## Density of states near the Fermi level and volume per atom calculated for crystals of space group P-3m1

The values in the table were obtained from PBE calculations in VASP and cover the density of states near the Fermi level and volume per atom of 9 crystals of space group P-3m1. The mean atomic mass was taken from the chemical formula and was not calculated.

```
crystal     DOS within 0.2 eV of the Fermi level (states/eV per atom)  volume per atom (Å³)  mean atomic mass (u)
Hf2NbO6                                                          0.70                10.738                 60.65
CoCu                                                             0.55                11.430                 61.24
Cd2NF                                                            0.20                15.364                 64.46
WMo2                                                             0.56                15.937                125.25
Zr4Mo2NO                                                         0.88                16.087                 73.35
HfNbIn2Si2                                                       0.40                18.645                 92.87
Co2NiSn6                                                         0.43                20.215                 98.76
NiAgSb2                                                          0.37                21.087                102.52
Mn3CdTe4                                                         0.57                24.733                 98.45
```

A higher mean atomic mass tended to go with a larger volume per atom in this set. Comparing WMo2 with Mn3CdTe4 went against the tendency: the mean atomic mass of WMo2 was higher (125.25 u against 98.45 u), yet its volume per atom was smaller (15.937 Å³ against 24.733 Å³). The largest volume per atom in the table was found for Mn3CdTe4 (24.733 Å³), the smallest volume per atom for Hf2NbO6 (10.738 Å³).